# Crystals that contain yttrium: calculated minimum optical phonon frequency, Young's modulus and volume per atom

The table lists the minimum optical phonon frequency, Young's modulus and volume per atom of 13 crystals that contain yttrium, as calculated with PET-OMat-S in UPET.

| crystal | structure | min. optical phonon at Γ (cm⁻¹) | Young's modulus (GPa) | volume per atom (Å³) |
|---|---|---|---|---|
| Y3Mg4Sc | Im-3m | 51.2 | 56.8 | 26.4 |
| Y3Ag4 | R-3 | 36.1 | 57.5 | 23.4 |
| LiY2MgNi | Cmmm | 58.3 | 43.7 | 23.1 |
| TbYGa4 | P6/mmm | -35.3 | 120.8 | 21.2 |
| YAu3 | Cu3Au type | 55.8 | 32.1 | 20.7 |
| Y2Ga8Cu | P4/mmm | 57.1 | 84.5 | 19.0 |
| YPt3B | R-3m | -135.3 | 124.8 | 16.3 |
| YInN2 | Cmmm | 97.9 | 212.1 | 13.9 |
| YSc4N5 | Immm | 147.3 | 335.9 | 12.2 |
| YSc4N5 | C2/m | 174.9 | 332.5 | 12.2 |
| YB2 | P6/mmm | 338.4 | 332.8 | 12.1 |
| YTiO3 | cubic perovskite | -136.2 | 124.9 | 11.8 |
| YTi3N4 | Pm-3m | 158.3 | 351.2 | 10.9 |

Where the Young's modulus is higher, the volume per atom is mostly smaller. This tendency is not followed by Y3Ag4 and YAu3. Although Y3Ag4 has the higher Young's modulus (57.5 GPa, compared with 32.1 GPa for YAu3), its volume per atom of 23.4 Å³ is larger than the 20.7 Å³ of YAu3. A mean Young's modulus of 307.9 GPa is found for the 4 crystals that contain nitrogen, compared with 108.7 GPa for the rest. The highest Young's modulus in the table is found for YTi3N4 (351.2 GPa), the lowest for YAu3 (32.1 GPa). In the table of phonon frequencies, imaginary modes are listed as negative numbers. Where such a mode appears, the structure is not stable in the form in which it was computed.